# Table of density of states near the Fermi level and work function: films with (100) faces

Calculated values of density of states near the Fermi level and work function follow for 8 films with (100) faces. Method: PBE+D3(BJ). Program: CP2K 2026.2. The structures had been relaxed beforehand with PBE.

```
crystal        crystal structure    film  DOS within 0.2 eV of the Fermi level (states/eV per atom)  work function (eV)
LaAl3Cu(100)                I4mm   6.5 Å                                                       0.62                 3.8
Li2Mg(100)                  Cmcm   9.8 Å                                                       0.50                 3.7
In4CuAg(100)                I422   6.9 Å                                                       0.44                 4.0
Au9HgSn2(100)                 C2  13.1 Å                                                       0.30                 4.7
Ag3Sn(100)                  Pmmn   9.8 Å                                                       0.27                 4.4
AlAu(100)                 P2_1/m  19.1 Å                                                       0.27                 4.4
Ga3AsN2(100)               I-4m2   5.3 Å                                                       0.15                 4.2
Si3GeC2(100)               I-4m2   9.8 Å                                                       0.13                 4.6
```

Broadly, as the work function rises here, the density of states near the Fermi level falls. Au9HgSn2(100) and Ga3AsN2(100) are an exception. The work function of Au9HgSn2(100), 4.7 eV, exceeds that of Ga3AsN2(100), 4.2 eV, yet the density of states near the Fermi level of Au9HgSn2(100) is higher: 0.30 states/eV per atom against 0.15 states/eV per atom. LaAl3Cu(100) has the highest density of states near the Fermi level in the table, at 0.62 states/eV per atom, and Si3GeC2(100) the lowest, at 0.13 states/eV per atom.